## Calculated Poisson's ratio, density and transverse speed of sound of crystals that contain boron

Calculations with PBEsol in VASP yield the Poisson's ratio, density and transverse speed of sound of 13 crystals that contain boron, which the table collects.

| crystal | Poisson's ratio | density (g/cm³) | transverse speed of sound (km/s) |
|---|---|---|---|
| Hf3BN2 (Immm) | 0.2100 | 13.185 | 3.69 |
| YCo3B2 (P6/mmm) | 0.2549 | 7.563 | 4.18 |
| Al5BSb6 (P3m1) | 0.2799 | 4.419 | 2.58 |
| YAg3B (Pm-3m) | 0.3649 | 8.138 | 2.04 |
| B3SbO6 (C2) | 0.2257 | 3.730 | 3.03 |
| AlInB2N4 (P-4m2) | 0.2586 | 5.081 | 5.25 |
| InB2AsP2 (P3m1) | 0.3085 | 4.693 | 2.98 |
| HfRh3B (Pm-3m) | 0.3007 | 12.220 | 3.06 |
| VWB4 (Pmma) | 0.2518 | 9.353 | 4.51 |
| ScZr2B6 (R-3m) | 0.1264 | 5.389 | 6.58 |
| InBPN (P3m1) | 0.2630 | 5.167 | 3.85 |
| Y3ZrB8 (P6/mmm) | 0.1441 | 5.416 | 5.70 |
| TaB (rock salt) | 0.2353 | 13.403 | 3.59 |

On the whole, a higher transverse speed of sound goes with a lower Poisson's ratio. AlInB2N4 and Hf3BN2 go against this tendency: AlInB2N4 has the higher transverse speed of sound of the two (5.25 km/s against 3.69 km/s), yet its Poisson's ratio, 0.2586, is higher than that of Hf3BN2, 0.2100.

InBPN and B3SbO6 form a second exception: InBPN has the higher transverse speed of sound (3.85 km/s against 3.03 km/s), yet its Poisson's ratio is higher (0.2630 against 0.2257). No crystal here exceeds YAg3B in Poisson's ratio, and none falls below ScZr2B6.